## Table of defect formation energy and outward shift of the neighbours for point defects in crystals that contain silicon

For 8 point defects in crystals that contain silicon, the defect formation energy and outward shift of the neighbours were calculated with PET-MAD-S 1.6 using UPET, and the results are given below.

| crystal | crystal structure | defect | defect formation energy (eV) | mean outward shift of neighbours (Å) |
|---|---|---|---|---|
| Si8GeSn3 | P31m | Ge-on-Si antisite (next to 1 Ge, 2 Si and 1 Sn), cell of 36 atoms | -0.15 | 0.04 |
| ZrTiSi2 | Pmc2_1 | Ti-on-Zr antisite, cell of 32 atoms | 0.40 | -0.05 |
| Co3IrSi3Ge | R3 | Ir vacancy, cell of 31 atoms | 1.40 | -0.10 |
| Si3GeSn2C4 | P3m1 | C vacancy (next to 3 Si and 1 Sn), cell of 39 atoms | 1.94 | -0.01 |
| NbPd2MoSi2 | Pmn2_1 | Si vacancy (next to 2 Mo, 3 Nb and 4 Pd), cell of 23 atoms | 2.39 | -0.04 |
| Si13Ge3 | Cm | Ge vacancy (next to 3 Ge and 1 Si), cell of 31 atoms | 3.12 | -0.18 |
| Si5Ge3 | Amm2 | Ge vacancy (site 1 of 2), cell of 31 atoms | 3.84 | -0.32 |
| Si5Ge | P3m1 | Si vacancy (site 4 of 5), cell of 23 atoms | 3.87 | -0.10 |

The outward shift of the neighbours ranges from -0.32 Å for the Ge vacancy in Si5Ge3 to 0.04 Å for the Ge-on-Si antisite in Si8GeSn3. As a tendency, outward shift of the neighbours and defect formation energy move in opposite directions across these crystals. Against this tendency, the C vacancy in Si3GeSn2C4 combines a larger outward shift of the neighbours than the Ti-on-Zr antisite in ZrTiSi2 (-0.01 Å against -0.05 Å) with a defect formation energy that is higher (1.94 eV against 0.40 eV). Likewise, the Si vacancy in NbPd2MoSi2 has a larger outward shift of the neighbours than the Ir vacancy in Co3IrSi3Ge, with -0.04 Å against -0.10 Å, and yet the defect formation energy of the Si vacancy in NbPd2MoSi2, at 2.39 eV, is higher than the value of 1.40 eV for the Ir vacancy in Co3IrSi3Ge. All defects are neutral. Their energies are given for atoms exchanged with the pure elements.